### Maximum atomic spin moment and degree of spin polarisation near the Fermi level across crystals that contain cobalt

Below are maximum atomic spin moment and degree of spin polarisation near the Fermi level of 10 crystals that contain cobalt. All values come from rVV10 calculations in the unnamed plane-wave code.

```
crystal             max. spin moment of an atom (μB)  degree of spin polarisation (%)
Al2Co (CdI2 type)                               0.59                              6.7
CoI2 (CdI2 type)                                2.31                             14.1
In3Co2Au3 (P3m1)                                1.79                             29.6
Co2CCl2 (P-3m1)                                 0.79                             31.9
CoPd5I2 (I4/mmm)                                2.33                             38.7
CoHgPb2O4 (P4/mmm)                              1.13                             50.1
CdCoPb2O4 (P4/mmm)                              1.14                             53.0
CoPS3 (C2/m)                                    0.83                             94.3
Ga2CoS4 (P-3m1)                                 0.92                             99.9
CsLiCoF4 (P4/mmm)                               2.51                            100.0
```

There is no evident relation between the degree of spin polarisation near the Fermi level and the maximum atomic spin moment among the crystals listed.

Not all of these crystals are necessarily possible to make. Calculations like these do not decide this, and some exist only on paper.